Calculated longitudinal speed of sound and lattice thermal conductivity at 300 K for crystals of space group P3m1

Each row is one of 10 crystals of space group P3m1. The columns give longitudinal speed of sound and lattice thermal conductivity at 300 K. Every value was calculated with PBEsol, using VASP 6.6.1.

```json
[
  {"crystal": "ZnCd2Te3", "longitudinal speed of sound (km/s)": 3.36, "lattice thermal conductivity at 300 K (W/(m K))": 5},
  {"crystal": "Al3GaIn2Sb6", "longitudinal speed of sound (km/s)": 4.06, "lattice thermal conductivity at 300 K (W/(m K))": 10},
  {"crystal": "Al3Ga2InSb6", "longitudinal speed of sound (km/s)": 4.17, "lattice thermal conductivity at 300 K (W/(m K))": 12},
  {"crystal": "AlGaInSb3", "longitudinal speed of sound (km/s)": 3.96, "lattice thermal conductivity at 300 K (W/(m K))": 13},
  {"crystal": "AlGa2Sb2P", "longitudinal speed of sound (km/s)": 4.76, "lattice thermal conductivity at 300 K (W/(m K))": 19},
  {"crystal": "AlGaBP3", "longitudinal speed of sound (km/s)": 7.48, "lattice thermal conductivity at 300 K (W/(m K))": 27},
  {"crystal": "Al2BP3", "longitudinal speed of sound (km/s)": 8.28, "lattice thermal conductivity at 300 K (W/(m K))": 29},
  {"crystal": "GaAlAs2", "longitudinal speed of sound (km/s)": 5.26, "lattice thermal conductivity at 300 K (W/(m K))": 32},
  {"crystal": "Ga2InP3", "longitudinal speed of sound (km/s)": 5.53, "lattice thermal conductivity at 300 K (W/(m K))": 37},
  {"crystal": "Sc2InN3", "longitudinal speed of sound (km/s)": 6.63, "lattice thermal conductivity at 300 K (W/(m K))": 47}
]
```

Sorting by lattice thermal conductivity at 300 K roughly sorts by longitudinal speed of sound too. The crystals with a higher lattice thermal conductivity at 300 K mostly show a higher longitudinal speed of sound. The trend fails for GaAlAs2 and AlGaBP3. By lattice thermal conductivity at 300 K, GaAlAs2 is ahead: 32 W/(m K) against 27 W/(m K). By longitudinal speed of sound, the result is lower for GaAlAs2: 5.26 km/s against 7.48 km/s.

Another departure involves Ga2InP3 and Al2BP3. With 37 W/(m K), Ga2InP3 exceeds the 29 W/(m K) of Al2BP3 in lattice thermal conductivity at 300 K. The longitudinal speed of sound of Ga2InP3 still does not follow. At 5.53 km/s, it is lower than the 8.28 km/s of Al2BP3. For lattice thermal conductivity at 300 K, Sc2InN3 leads with 47 W/(m K). ZnCd2Te3 comes last with 5 W/(m K). These are calculated crystals. Some have not been made and exist only on paper. The calculations do not show which can be.